Table of band gaps for crystals that contain oxygen

The table lists band gaps for 16 crystals that contain oxygen, calculated with PBEsol in FLEUR. The crystal structures had been relaxed with PBE before these calculations. Mean atomic masses are listed for reference. They follow from the formula alone.

```
crystal,band gap (eV),mean atomic mass (u)
Co2Ni3O5 (R-3m),0.00,37
Ba3SrO4 (Pm-3m),2.10,70
CuScO2 (P3m1),1.20,35
Ca2SbPO6 (Fm-3m),1.96,33
ZnO (zinc blende),0.55,41
In2CO (P4/mmm),0.00,64
VPbO3 (cubic perovskite),0.00,61
HfO2 (Pa-3),3.75,70
Sr2TiBiO6 (P4/mmm),0.00,53
LaCrSbO (P4/nmm),0.00,82
Pr2O3 (P-3m1),0.00,66
Li2Co3SbO8 (R-3m),0.68,31
SrMgHfTiO6 (Pmmm),2.02,43
Ca4PdO6 (R-3c),1.76,33
NaNb2FeO6 (P4/mmm),0.00,36
Pb2ClOF (Cmme),2.51,97
```

Sorting the crystals by band gap leaves the mean atomic masses without a clear trend.